For 14 crystals of space group R-3m, the minimum direct gaps were computed at the HSEsol level in the unnamed code and are listed here. Before these calculations, all structures had already been relaxed with PBEsol. The mean atomic mass was not a result of the calculations. It follows from the formula.

```
crystal,mean atomic mass (u),minimum direct gap (eV)
Mg3ZnO4,25.3,5.1
Mg3Zn2O5,28.4,4.6
Si4Ge,37.0,2.0
NaAlO2,20.5,6.7
LiAlO2,16.5,8.4
Ga4InN5,46.4,2.1
LiCoO2,24.5,4.2
InAlN2,42.5,3.5
Sc3AlN4,27.2,2.6
ScInN2,46.9,3.7
NaCoO2,28.5,4.3
KCd4P3,72.7,0.5
Sc3InN4,38.2,2.8
ZnPbS2,84.2,1.5
```

There was a general trend in the table for the mean atomic mass to be lower when the minimum direct gap was larger. The trend did not hold for ScInN2 and Si4Ge: ScInN2 had the larger minimum direct gap (3.7 eV, against 2.0 eV for Si4Ge), but its mean atomic mass, 46.9 u, was higher than that of Si4Ge, 37.0 u.

For the 6 crystals that contain oxygen, the mean minimum direct gap came to 5.5 eV, compared with 2.3 eV for the others. At the top of the range for minimum direct gap was LiAlO2 with 8.4 eV. At the bottom was KCd4P3 with 0.5 eV.